We calculated the band gaps of 11 crystals of space group P2_1/c. The method was HSE06@PBE. The program was GPAW. The results are collected in the table below. Keep in mind how the structures were prepared. They were relaxed earlier with rev-vdW-DF2. The mean atomic mass was not computed by the program. It is simply worked out from the formula.

| crystal | band gap (eV) | mean atomic mass (u) |
|---|---|---|
| Ge3Cl8 | 2.5 | 45.59 |
| Sb2O3 | 3.1 | 58.30 |
| PdPtS4 | 1.1 | 71.62 |
| MoO3 | 3.2 | 35.99 |
| PdPtSe4 | 0.7 | 102.90 |
| Ge2SeS | 1.4 | 64.07 |
| SiSn2S4 | 2.5 | 56.25 |
| GePbS3 | 2.5 | 75.20 |
| LiH2NO3 | 4.7 | 10.14 |
| Ge5O6 | 3.0 | 41.74 |
| Sn5O6 | 2.4 | 62.69 |

Which crystal has the largest band gap? The answer is LiH2NO3, with 4.7 eV. The smallest band gap is found for PdPtSe4, with 0.7 eV. Now compare the mean atomic mass with the band gap. Crystals with a higher mean atomic mass mostly have a smaller band gap. This is a tendency, not a strict rule. Here is one exception. The mean atomic mass of Sb2O3 is 58.30 u, and that of Ge3Cl8 is 45.59 u. So Sb2O3 has the higher mean atomic mass. But the band gap of Sb2O3 is larger: 3.1 eV, compared with 2.5 eV for Ge3Cl8. Here is one more case that does not follow the tendency. It concerns GePbS3 and Ge2SeS. GePbS3 has a higher mean atomic mass than Ge2SeS (75.20 u and 64.07 u). But GePbS3 has a larger band gap (2.5 eV and 1.4 eV). The table contains 5 crystals that contain oxygen. For these, the mean band gap comes to 3.3 eV. For all others it comes to 1.8 eV.